Listed here are 13 crystals that contain indium with their Drude plasma energy and bulk modulus. The values come from calculations with PBEsol, run in the unnamed plane-wave code.

```
crystal      structure  Drude plasma energy (eV)  bulk modulus (GPa)
InAuPd2         P4/mmm                      3.93               167.1
In2Ni3Sn         P-6m2                      4.81               124.4
In2Ir           I4/mcm                      6.27               115.6
InCuAu2           P3m1                      6.51               122.3
In2NiAg        Heusler                      6.72               103.0
InNiSn    half-Heusler                      6.82                94.1
In2Rh     antifluorite                      7.13               108.4
InCuSn            R-3m                      7.42                73.3
InCu2Au         P4/mmm                      8.44               138.2
InBP2             R-3m                      8.73                82.1
InCuAg2          I-4m2                      8.73               112.6
In5Ag           P4/mmm                      9.27                50.0
In3Au             Pmm2                      9.74                58.8
```

Of the crystals listed, InAuPd2 has the highest bulk modulus, 167.1 GPa, and In5Ag the lowest, 50.0 GPa. A higher bulk modulus goes, on the whole, with a lower Drude plasma energy. InCu2Au runs against this tendency: its bulk modulus of 138.2 GPa is higher than that of In2NiAg (103.0 GPa), yet its Drude plasma energy, 8.44 eV, is higher than the 6.72 eV of In2NiAg.